Listed are 12 crystals of 5 elements with their formation energy, shear modulus and bulk modulus, as calculated by PET-OMAD-S in UPET.

| crystal | structure | formation energy (eV/atom) | shear modulus (GPa) | bulk modulus (GPa) |
|---|---|---|---|---|
| Cs3Rb3IBr2Cl3 | Cmm2 | −1.8546 | 9 | 16.42 |
| Na2ZnSnSe3S | Cm | −0.7207 | 11 | 32.60 |
| Mg3Cd5Hg2Se8S2 | Pm | −0.6960 | 14 | 50.72 |
| ZnHgSnSe2S2 | C2 | −0.4029 | 17 | 30.54 |
| Zn2Cd2TeSeS2 | Fmm2 | −0.5775 | 21 | 57.38 |
| Zn8Hg2Te4SeS5 | R3m | −0.4872 | 22 | 56.52 |
| Li2YSbTe2Se2 | P2/m | −0.9843 | 23 | 34.69 |
| Al3Ga2SbAs2P2 | Cm | −0.3481 | 37 | 67.07 |
| Y6GaPbBC | P4mm | −0.4816 | 56 | 71.02 |
| Hf4ZnAlGa5Ag | P-1 | −0.3980 | 73 | 119.16 |
| Zr2WMoSi4Ge4 | Pmc2_1 | −0.3452 | 90 | 150.92 |
| Zn4Si2GeSnN8 | P1 | −0.5419 | 91 | 176.88 |

The shear modulus and the bulk modulus tend to rise together, with a higher shear modulus usually accompanied by a higher bulk modulus. One departure from this is found for Li2YSbTe2Se2 compared with Zn2Cd2TeSeS2. The shear modulus is higher for Li2YSbTe2Se2 (23 GPa against 21 GPa), but the bulk modulus is lower (34.69 GPa against 57.38 GPa).